# Computed elastic constant C33, transverse speed of sound and bulk modulus of crystals of three elements

All 14 crystals of three elements in the table were calculated in UPET 0.3.1 with PET-OMAD-S, and the elastic constant C33, transverse speed of sound and bulk modulus given are the resulting values.

<table>
<tr><th>crystal</th><th>structure</th><th>C33 (GPa)</th><th>transverse speed of sound (km/s)</th><th>bulk modulus (GPa)</th></tr>
<tr><td>InSbTe2</td><td>R-3m</td><td>39.8</td><td>1.62</td><td>33.97</td></tr>
<tr><td>LuYTl6</td><td>P4/mmm</td><td>63.5</td><td>1.13</td><td>50.84</td></tr>
<tr><td>MgZn2Se3</td><td>I-4m2</td><td>76.2</td><td>2.17</td><td>55.97</td></tr>
<tr><td>SrCa4S5</td><td>R-3m</td><td>99.7</td><td>3.61</td><td>58.78</td></tr>
<tr><td>Al2SbP</td><td>P3m1</td><td>126.3</td><td>2.94</td><td>62.73</td></tr>
<tr><td>Zn3TeS2</td><td>I-4m2</td><td>84.3</td><td>2.41</td><td>64.70</td></tr>
<tr><td>Zn2CdS3</td><td>P3m1</td><td>129.7</td><td>2.44</td><td>68.83</td></tr>
<tr><td>SrZn3Cu2</td><td>P6/mmm</td><td>139.9</td><td>2.27</td><td>75.03</td></tr>
<tr><td>HfSF2</td><td>P4/mmm</td><td>349.9</td><td>3.03</td><td>99.99</td></tr>
<tr><td>TiAl2Cu</td><td>R3m</td><td>239.8</td><td>2.85</td><td>100.85</td></tr>
<tr><td>Si2BP</td><td>I-42d</td><td>198.1</td><td>5.57</td><td>118.22</td></tr>
<tr><td>Al3AsN2</td><td>I-4m2</td><td>177.5</td><td>3.80</td><td>136.01</td></tr>
<tr><td>V2SiC</td><td>P4/mmm</td><td>422.3</td><td>4.44</td><td>198.89</td></tr>
<tr><td>Hf2MoN3</td><td>P-3m1</td><td>424.6</td><td>2.68</td><td>272.06</td></tr>
</table>

Crystals with a higher bulk modulus mostly show a higher elastic constant C33 as well, with some exceptions. One exception is Al3AsN2 against HfSF2: Al3AsN2 has the higher bulk modulus (136.01 GPa against 99.99 GPa), yet its elastic constant C33 is lower, at 177.5 GPa compared with 349.9 GPa. The elastic constant C33 ranges from 39.8 GPa for InSbTe2 up to 424.6 GPa for Hf2MoN3.